We consider 9 crystals that contain phosphorus. Their mean nearest-neighbour distance and density were calculated with the unnamed plane-wave code at the PBE level and are listed below. The column with the mean atomic mass requires no calculation, since it is determined by the formula alone.

```
crystal     structure  mean nearest-neighbour distance (Å)  density (g/cm³)  mean atomic mass (u)
Ba3BiP          P-6m2                               3.2182            4.346                   130
In3Sb2P         I-4m2                               2.7508            5.189                   103
Nb2AsP             Pc                               2.5700            7.184                    73
Al2In2As3P       Fmm2                               2.4871            4.382                    67
Ga4In4AsP7         Pm                               2.4474            4.474                    64
In3BP3N          Amm2                               2.1064            4.883                    58
AlGaAsP           R3m                               2.4087            3.786                    51
MgZn2As2P4      P-42m                               2.4931            3.671                    48
Al5BP6           P31m                               2.2169            2.400                    28
```

- The density is highest for Nb2AsP, at 7.184 g/cm³, and lowest for Al5BP6, at 2.400 g/cm³.
- On the whole, the crystals with the higher mean atomic mass are also those with the higher density.
- An exception is Ba3BiP. Its mean atomic mass of 130 u exceeds the 58 u of In3BP3N, but its density, 4.346 g/cm³, is lower than that of In3BP3N, 4.883 g/cm³.
- That Ba3BiP is less dense than In3BP3N, even with heavier atoms, follows from the greater room its atoms take up: the volume per atom is 49.813 Å³ for Ba3BiP and 19.647 Å³ for In3BP3N.

It is usual for PBE to give slightly larger volumes than are measured, and correspondingly slightly lower densities. It should be kept in mind that such calculations do not establish whether every one of these crystals can be made. Some are known only on paper.